We calculated shear modulus, transverse speed of sound and density for 14 crystals of the Cu3Au type with r2SCAN, using the unnamed plane-wave code. The table gives the results. Unlike the other columns, the mean atomic mass comes from the formula alone.

| crystal | shear modulus (GPa) | transverse speed of sound (km/s) | mean atomic mass (u) | density (g/cm³) |
|---|---|---|---|---|
| LiAl3 | 47.55 | 4.568 | 22.0 | 2.3 |
| Al3Cu | 44.95 | 3.317 | 36.1 | 4.1 |
| Ti3Zn | 56.09 | 3.217 | 52.2 | 5.4 |
| CoCu3 | 63.07 | 2.654 | 62.4 | 9.0 |
| LuAl3 | 75.02 | 3.563 | 64.0 | 5.9 |
| Cu3Ag | 48.79 | 2.257 | 74.6 | 9.6 |
| LuGa3 | 44.49 | 2.245 | 96.0 | 8.8 |
| CuAg3 | 40.14 | 1.992 | 96.8 | 10.1 |
| Cd3Ni | 28.73 | 1.751 | 99.0 | 9.4 |
| Rh3Mo | 160.08 | 3.658 | 101.2 | 12.0 |
| YIn3 | 28.79 | 1.984 | 108.3 | 7.3 |
| LuIn3 | 27.67 | 1.745 | 129.9 | 9.1 |
| AgAu3 | 24.00 | 1.200 | 174.7 | 16.7 |
| PtIr3 | 184.00 | 2.881 | 192.9 | 22.2 |

The shear modulus is highest for PtIr3, at 184.00 GPa, and lowest for AgAu3, at 24.00 GPa. A higher shear modulus generally goes with a higher transverse speed of sound in this set. An exception: the shear modulus of PtIr3 is higher than that of LiAl3 (184.00 GPa against 47.55 GPa), whereas its transverse speed of sound is lower (2.881 km/s against 4.568 km/s). The series LuAl3 75.02 GPa, LuGa3 44.49 GPa, LuIn3 27.67 GPa varies one element down a group, and the shear modulus goes down with every step.